Listed: 8 films with (11-20) faces that contain carbon, with their minimum direct gap and ionisation energy from r2SCAN calculations in the unnamed plane-wave code. Before these calculations, the structures had been relaxed with PBEsol.

| crystal | crystal structure | film | minimum direct gap (eV) | ionisation energy (eV) |
|---|---|---|---|---|
| Si3GeSnC3(11-20) | R3m | 6.7 Å | 0.614 | 4.71 |
| TaSiC2(11-20) | P3m1 | 6.4 Å | 0.391 | 4.25 |
| Si4GeC(11-20) | P3m1 | 3.6 Å | 0.912 | 5.13 |
| SiGe2C(11-20) | P3m1 | 8.8 Å | 0.236 | 4.64 |
| Si2GeC(11-20) | R3m | 3.4 Å | 0.889 | 5.02 |
| Si3GeSn2C4(11-20) | R3m | 3.4 Å | 1.175 | 4.88 |
| Hf2TiSi3C6(11-20) | – | 10 Å, Ti at the surface | 1.017 | 4.16 |
| Si5Ge4C(11-20) | R3m | 3.8 Å | 0.811 | 5.25 |

Of all entries, Si3GeSn2C4(11-20) has the largest minimum direct gap and SiGe2C(11-20) the smallest: 1.175 eV and 0.236 eV. In this table, ionisation energy and minimum direct gap show no clear relation.